We calculated the mean nearest-neighbour distance and effective hole mass of 7 crystals that contain arsenic with r2SCAN, using the unnamed code. The table shows the results. The column for mean atomic mass follows from the formula of each crystal and does not depend on the calculations.

| crystal | structure | mean nearest-neighbour distance (Å) | hole mass (mₑ) | mean atomic mass (u) |
|---|---|---|---|---|
| B4AsP3 | R3m | 1.97 | 0.26 | 26.39 |
| Li9Sb2As | Immm | 2.69 | 0.32 | 31.74 |
| Al4AsP3 | R3m | 2.38 | 0.36 | 34.47 |
| Ga4AsP3 | R3m | 2.37 | 0.21 | 55.84 |
| Zn2Si2SbAs3 | C2 | 2.42 | 0.16 | 66.68 |
| In4AsP3 | R3m | 2.57 | 0.14 | 78.39 |
| In6SbAsP4 | C222 | 2.60 | 0.10 | 84.12 |

The effective hole mass ranges from 0.10 mₑ for In6SbAsP4 to 0.36 mₑ for Al4AsP3. As a tendency, the mean atomic mass decreases as the effective hole mass increases, so crystals with a larger effective hole mass mostly show a lower mean atomic mass.

Al4AsP3 and B4AsP3 break the pattern. The effective hole mass is 0.36 mₑ for Al4AsP3 and 0.26 mₑ for B4AsP3, yet the mean atomic mass of Al4AsP3, 34.47 u, is higher than the 26.39 u of B4AsP3. The series B4AsP3 0.26 mₑ, Al4AsP3 0.36 mₑ, Ga4AsP3 0.21 mₑ, In4AsP3 0.14 mₑ differs in only one element, taken further down the same group each time, but the effective hole mass does not follow a single direction.